Point defects in crystals that contain gallium and their calculated maximum shift of a host atom, maximum gap near the Fermi level and outward shift of the neighbours

The table below lists the maximum shift of a host atom, maximum gap near the Fermi level and outward shift of the neighbours of 6 point defects in crystals that contain gallium. All values were calculated with PBEsol in the unnamed plane-wave code.

```
crystal     crystal structure                                             defect  max. shift of a host atom (Å)  max. gap near the Fermi level (eV)  mean outward shift of neighbours (Å)
AlGaInSb3                  Cm                Ga-on-In antisite, cell of 36 atoms                          0.143                                 0.2                                 -0.13
Ba2NbGaO6              P4/mmm                       Nb vacancy, cell of 39 atoms                          0.387                                 2.3                                  0.20
Mg2Al3GaO8                 Cm          O vacancy (site 6 of 6), cell of 55 atoms                          0.098                                 2.3                                  0.00
Sc2AlGaN4                 I-4                       Al vacancy, cell of 31 atoms                          0.505                                 2.1                                  0.50
Li3AlGa2O6                 Cm          O vacancy (site 3 of 4), cell of 35 atoms                          0.184                                 1.6                                 -0.03
Ga6SbAsP4                C222  As-on-Ga antisite (next to 4 P), cell of 48 atoms                          0.149                                 0.3                                  0.13
```

In most pairs of crystals, the one with the larger outward shift of the neighbours also has the larger maximum shift of a host atom. The tendency does not hold for the O vacancy in Mg2Al3GaO8 compared with the Ga-on-In antisite in AlGaInSb3. With 0.00 Å its outward shift of the neighbours is larger than the -0.13 Å of the Ga-on-In antisite in AlGaInSb3, while its maximum shift of a host atom of 0.098 Å is smaller than 0.143 Å. Of all crystals in the table, the Al vacancy in Sc2AlGaN4 has the largest maximum shift of a host atom, at 0.505 Å, and the O vacancy in Mg2Al3GaO8 the smallest, at 0.098 Å.